# Minimum direct gap, effective electron mass, mean nearest-neighbour distance and effective hole mass for a set of crystals that contain mercury

Calculations with r2SCAN in VASP 6.6.1 were performed for 14 crystals that contain mercury, and the resulting minimum direct gap, effective electron mass, mean nearest-neighbour distance and effective hole mass are collected in the table below.

<table>
<tr><th>crystal</th><th>structure</th><th>minimum direct gap (eV)</th><th>electron mass (mₑ)</th><th>mean nearest-neighbour distance (Å)</th><th>hole mass (mₑ)</th></tr>
<tr><td>Zn2CdHg3Te6</td><td>Cm</td><td>0.4</td><td>0.04</td><td>2.7310</td><td>0.113</td></tr>
<tr><td>Zn2BeHg3Te6</td><td>Cm</td><td>0.5</td><td>0.05</td><td>2.6378</td><td>0.133</td></tr>
<tr><td>Cd4HgTe3Se2</td><td>Imm2</td><td>0.5</td><td>0.06</td><td>2.7568</td><td>0.157</td></tr>
<tr><td>Cd4HgTe5</td><td>Imm2</td><td>0.8</td><td>0.07</td><td>2.8399</td><td>0.186</td></tr>
<tr><td>Cd4HgTe5</td><td>I-4</td><td>0.8</td><td>0.07</td><td>2.8394</td><td>0.161</td></tr>
<tr><td>CdHgS2</td><td>P-4m2</td><td>0.6</td><td>0.07</td><td>2.5542</td><td>0.192</td></tr>
<tr><td>Zn3HgTe4</td><td>P3m1</td><td>0.8</td><td>0.08</td><td>2.6718</td><td>0.224</td></tr>
<tr><td>Mg2Cd3Hg3Te8</td><td>P222</td><td>0.9</td><td>0.08</td><td>2.8143</td><td>0.193</td></tr>
<tr><td>CdHgS2</td><td>Pca2_1</td><td>0.7</td><td>0.08</td><td>2.5516</td><td>0.239</td></tr>
<tr><td>Cd5HgS6</td><td>P3m1</td><td>1.0</td><td>0.13</td><td>2.5498</td><td>0.373</td></tr>
<tr><td>Mg2BeCd2HgTe6</td><td>Pm</td><td>1.5</td><td>0.15</td><td>2.6895</td><td>0.289</td></tr>
<tr><td>Mg4Hg2Te4SeS</td><td>C2</td><td>1.4</td><td>0.16</td><td>2.6665</td><td>0.357</td></tr>
<tr><td>Li2HgSiSe4</td><td>I-42m</td><td>1.7</td><td>0.19</td><td>2.3933</td><td>1.357</td></tr>
<tr><td>Ga2HgS4</td><td>I-4</td><td>2.1</td><td>0.21</td><td>2.3267</td><td>0.465</td></tr>
</table>

As a rule, the crystals with the larger mean nearest-neighbour distance are those with the smaller effective hole mass. This does not hold for Mg2Cd3Hg3Te8 and Zn2BeHg3Te6. The mean nearest-neighbour distance of Mg2Cd3Hg3Te8 is larger (2.8143 Å against 2.6378 Å), but its effective hole mass is larger (0.193 mₑ against 0.133 mₑ). A further exception is given by Cd4HgTe5 (Imm2) and Zn2CdHg3Te6. The larger mean nearest-neighbour distance is found for Cd4HgTe5 (Imm2) (2.8399 Å against 2.7310 Å), yet its effective hole mass (0.186 mₑ) is larger than that of Zn2CdHg3Te6 (0.113 mₑ). In this set, the mean nearest-neighbour distance is largest for Cd4HgTe5 (Imm2) and smallest for Ga2HgS4, with values of 2.8399 Å and 2.3267 Å.